Values of elastic constant C33, density, formation energy and elastic constant C44 in crystals of space group P3m1

The table below lists the elastic constant C33, density, formation energy and elastic constant C44 of 11 crystals of space group P3m1, all calculated with PET-OMat-S in UPET 0.3.1.

```
crystal      C33 (GPa)  density (g/cm³)  formation energy (eV/atom)  C44 (GPa)
Ag2RhIr          237.6             13.4                        0.16         36
AlNiPt           334.0             11.4                       −0.45         61
NiPdGe            85.9              9.4                       −0.30         27
FeNiMo           333.2              9.0                        0.21         20
CoNi2Cu          332.3              9.0                        0.05         57
NbAl2Mo3N6       535.9              7.4                       −0.68        205
Be2CdHgTe4        90.1              6.0                       −0.25         16
Al2Fe6Si3Sn      290.2              5.8                       −0.24         67
TiNbN2           330.2              5.5                       −1.08         42
ZnCdSe2           91.3              5.2                       −0.64         17
Si5Pb            133.6              4.1                        0.25         30
```

Broadly, where the elastic constant C33 is higher, the elastic constant C44 is higher too. Compare FeNiMo and Ag2RhIr. FeNiMo has the higher elastic constant C33, 333.2 GPa against 237.6 GPa, yet the elastic constant C44 of FeNiMo, at 20 GPa, is lower than the 36 GPa of Ag2RhIr. Splitting the table, we find a mean elastic constant C44 of 111 GPa for the 3 crystals that contain aluminium and of 31 GPa for all others. NbAl2Mo3N6 has the highest elastic constant C44 in the table, at 205 GPa, and Be2CdHgTe4 has the lowest elastic constant C44, at 16 GPa.